Calculated formation energy and shear modulus of crystals that contain caesium

Below are 9 crystals that contain caesium with their formation energy and shear modulus. I computed every value in the unnamed plane-wave code at the LDA level.

```
crystal	structure	formation energy (eV/atom)	shear modulus (GPa)
Cs2RbTaO8	I-42m	-1.7194	13
Cs2TiI5Br	I4mm	-1.5634	8
Cs2GeI5Br	I4mm	-1.2124	7
CsRb2TaO8	I-42m	-1.7166	16
Cs2RbTaS8	I-42m	-0.9749	11
Cs2TaNbO6	P4/mmm	-2.7218	130
CsPbBrCl2	P4/mmm	-1.5999	10
CsPbBr2Cl	P4/mmm	-1.5506	10
Cs3TaO8	I-42m	-1.7341	14
```

I find the highest formation energy for Cs2RbTaS8 (-0.9749 eV/atom) and the lowest formation energy for Cs2TaNbO6 (-2.7218 eV/atom). Crystals with a higher formation energy mostly have a lower shear modulus. Against this tendency, the shear modulus of Cs2RbTaS8 (11 GPa) is higher than that of Cs2TiI5Br (8 GPa), although Cs2RbTaS8 has a higher formation energy (-0.9749 eV/atom against -1.5634 eV/atom). The mean formation energy comes to -1.9730 eV/atom over the 4 crystals that contain oxygen, and to -1.3802 eV/atom over all others.